The table lists mean nearest-neighbour distance and density for 13 crystals of space group P4/nmm, calculated with PET-MAD-S 1.6 in UPET. Mean atomic masses are derived from the formulas, not from the calculations.

| crystal | mean nearest-neighbour distance (Å) | density (g/cm³) | mean atomic mass (u) |
|---|---|---|---|
| VAlN | 1.982 | 4.6 | 31 |
| InAlN2 | 2.037 | 6.6 | 42 |
| HfTiN2 | 2.112 | 9.8 | 64 |
| TiInN2 | 2.125 | 7.1 | 48 |
| SrZnNF | 2.274 | 5.4 | 47 |
| CoNiSi4 | 2.288 | 5.0 | 38 |
| ZrCuSiP | 2.512 | 5.8 | 53 |
| Be2Ge2Pb | 2.534 | 7.4 | 74 |
| LiBe2GePb | 2.545 | 6.0 | 61 |
| PdMoGe | 2.550 | 9.7 | 92 |
| TaMo | 2.760 | 13.7 | 138 |
| LiLaSb2 | 3.011 | 6.0 | 97 |
| CsNaS | 3.083 | 3.5 | 63 |

Of all entries, CsNaS shows the largest mean nearest-neighbour distance (3.083 Å) and VAlN the smallest (1.982 Å). A larger mean nearest-neighbour distance mostly goes with a higher mean atomic mass in this table. CoNiSi4 and HfTiN2 do not follow this tendency. CoNiSi4 has the larger mean nearest-neighbour distance (2.288 Å against 2.112 Å), but its mean atomic mass is lower (38 u against 64 u).